# Computed degree of spin polarisation near the Fermi level and density of states near the Fermi level across crystals that contain strontium

The table lists the degree of spin polarisation near the Fermi level and density of states near the Fermi level of 14 crystals that contain strontium, calculated with PBE in VASP 6.6.1. All structures were relaxed with PBEsol before these calculations.

| crystal | degree of spin polarisation (%) | DOS within 0.2 eV of the Fermi level (states/eV per atom) |
|---|---|---|
| Sr2VSnS6 (P-3m1) | 94.66 | 0.337 |
| RbSrFe4As4 (C2/m) | 28.85 | 0.758 |
| BaSrRuO4 (I4mm) | 13.10 | 0.492 |
| Sr2TiCoO6 (P4/mmm) | 87.31 | 0.443 |
| SrCo2As2 (I4/mmm) | 29.03 | 0.685 |
| BaSrRu2O6 (Fm-3m) | 4.00 | 0.537 |
| Sr2TiFeO6 (P4/mmm) | 54.86 | 0.187 |
| Sr2RuSnO6 (C2/m) | 99.78 | 0.494 |
| Sr2TiRuO6 (P4/mmm) | 21.02 | 0.349 |
| SrRuO3 (I4/mcm) | 27.50 | 0.462 |
| Sr2VO4 (I4/mmm) | 82.54 | 0.316 |
| Sr2RuSnO6 (I4/m) | 99.92 | 0.494 |
| SrRuO3 (cubic perovskite) | 0.82 | 0.466 |
| Sr2ZrRuO6 (P4/mmm) | 2.53 | 0.370 |

The highest degree of spin polarisation near the Fermi level belongs to Sr2RuSnO6 (I4/m) and the lowest degree of spin polarisation near the Fermi level to SrRuO3 (cubic perovskite). Sorting by degree of spin polarisation near the Fermi level does not bring the density of states near the Fermi level into any clear order. Splitting the table, the 3 crystals that contain tin give a mean degree of spin polarisation near the Fermi level of 98.12 %, and the rest give 31.96 %.